# Lead-doped crystals: substitution energy, change in volume per atom and distance to the site's neighbours

Listed here are 7 lead-doped crystals with their substitution energy, change in volume per atom and distance to the site's neighbours, as calculated with r2SCAN+rVV10 in the unnamed plane-wave code.

| crystal | crystal structure | defect | substitution energy (eV) | change in volume (%) | mean distance to neighbours (Å) |
|---|---|---|---|---|---|
| AlAgO2 | Pna2_1 | Pb-doped, cell of 32 atoms | 7.020 | 4.30 | 2.15 |
| GaInBiAs | R3m | Pb-doped, cell of 28 atoms | 1.114 | 1.64 | 2.86 |
| Al4Ga2Sb5As | P3m1 | Pb-doped, cell of 48 atoms | 1.494 | 1.51 | 2.90 |
| AgInTe2 | I-42d | Pb-doped, cell of 32 atoms | 1.037 | 1.25 | 2.99 |
| Sr4SnO6 | R-3c | Pb-doped, cell of 44 atoms | 2.761 | 0.91 | 2.19 |
| Li5Al4 | C2/m | Pb-doped, cell of 72 atoms | -0.115 | 0.89 | 3.00 |
| SbI3 | R-3 | Pb-doped, −0.5% biaxial strain in the (0001) plane, cell of 32 atoms | -0.184 | 0.05 | 3.16 |

The substitution energy ranges from -0.184 eV for Pb-doped SbI3 to 7.020 eV for Pb-doped AlAgO2. I see a general tendency for the distance to the site's neighbours to be smaller in crystals whose substitution energy is higher. Pb-doped Al4Ga2Sb5As has a higher substitution energy than Pb-doped GaInBiAs (1.494 eV against 1.114 eV), yet its distance to the site's neighbours is larger: 2.90 Å against 2.86 Å. I treat the defects as neutral and take their energies for atoms exchanged with the pure elements.